## Formation energy and density of crystals that contain copper

Each row gives formation energy and density for one of 14 crystals that contain copper. The numbers were calculated with HSE06, using the unnamed code.

| crystal | structure | formation energy (eV/atom) | density (g/cm³) |
|---|---|---|---|
| TaNb5Co4Cu2 | I4/mmm | 0.23 | 9.889 |
| CdCu2SnSe4 | I-42m | −0.50 | 5.636 |
| Cu2Sn | P4/nmm | −0.01 | 8.478 |
| NiCuO2 | I4_122 | −0.79 | 6.245 |
| In2Cu2SnSb | P-4m2 | 0.00 | 7.470 |
| CdCu2SnTe4 | Aem2 | −0.28 | 5.876 |
| Cu2HgSiSe2S2 | Fmm2 | −0.47 | 5.675 |
| Ga2CuPS2 | I-4m2 | −0.65 | 4.239 |
| InCu7 | Fm-3m | 0.00 | 8.791 |
| InCuAg2 | I4/mmm | −0.03 | 9.469 |
| In2Cu2TeSeS2 | P1 | −0.52 | 5.326 |
| Al2NiCu3O6 | C2/m | −1.79 | 5.369 |
| CoCuAuSn | Pmmm | 0.22 | 12.286 |
| Al5Cu | C2/m | −0.02 | 3.538 |

The highest formation energy in the table belongs to TaNb5Co4Cu2, at 0.23 eV/atom. The lowest belongs to Al2NiCu3O6, at −1.79 eV/atom. In this table, density and formation energy tend to rise together. NiCuO2 and Al5Cu go against this tendency. NiCuO2 has the higher density (6.245 g/cm³ against 3.538 g/cm³), but its formation energy is lower (−0.79 eV/atom against −0.02 eV/atom). In2Cu2TeSeS2 and Al2NiCu3O6 have nearly the same density, 5.326 g/cm³ and 5.369 g/cm³. Their formation energy differs clearly: −0.52 eV/atom against −1.79 eV/atom.